Mean nearest-neighbour distance and density of crystals of three elements from calculation

We calculate the mean nearest-neighbour distance and density of 16 crystals of three elements with PET-OMat-S, using UPET 0.3.1, and collect the results in the table below. The mean atomic mass is not a result of the calculations. It follows directly from the formula.

```
crystal            mean atomic mass (u)  mean nearest-neighbour distance (Å)  density (g/cm³)
AlB2P3 (P3m1)                      23.6                                2.033              2.7
Y2MgS4 (spinel)                    47.2                                2.576              3.1
Si5GeSn2 (P3m1)                    56.3                                2.448              3.8
Mg3Cd3P4 (P-42m)                   53.4                                2.637              3.8
LiCuS (P-42m)                      34.2                                2.406              3.9
Sn2SeS3 (Ima2)                     68.8                                2.624              4.5
Mg3Ni3As4 (P-43m)                  54.9                                2.455              4.9
In2CdSe4 (spinel)                  94.0                                2.725              5.6
In4PN3 (Pm)                        66.5                                2.233              6.0
Ni2IrSi6 (Immm)                    53.1                                2.363              6.3
Nb2GeS (Imm2)                      72.6                                2.560              7.1
Nb4CoP (P4/mcc)                    76.9                                2.581              8.1
Hg2TeSe (P4/mmm)                  151.9                                2.983              9.4
Ru4SiGe3 (R3)                      81.3                                2.436              9.4
TaNb2N3 (P2/m)                     68.1                                2.180             10.3
TaNbC (P2/m)                       95.3                                2.194             11.2
```

Of all entries, TaNbC shows the highest density (11.2 g/cm³) and AlB2P3 the lowest (2.7 g/cm³). You can see a tendency for the mean atomic mass to be higher where the density is higher.

Compare TaNb2N3 and In2CdSe4: the density is 10.3 g/cm³ for TaNb2N3 and 5.6 g/cm³ for In2CdSe4, while the mean atomic mass is 68.1 u and 94.0 u. So TaNb2N3 has the higher density but a lower mean atomic mass. In2CdSe4 carries the heavier atoms, yet TaNb2N3 is the denser crystal. This follows from the space each atom takes: 27.74 Å³ in In2CdSe4 against 11.03 Å³ in TaNb2N3. The 4 crystals that contain niobium have a mean density of 9.2 g/cm³. The others average 5.3 g/cm³.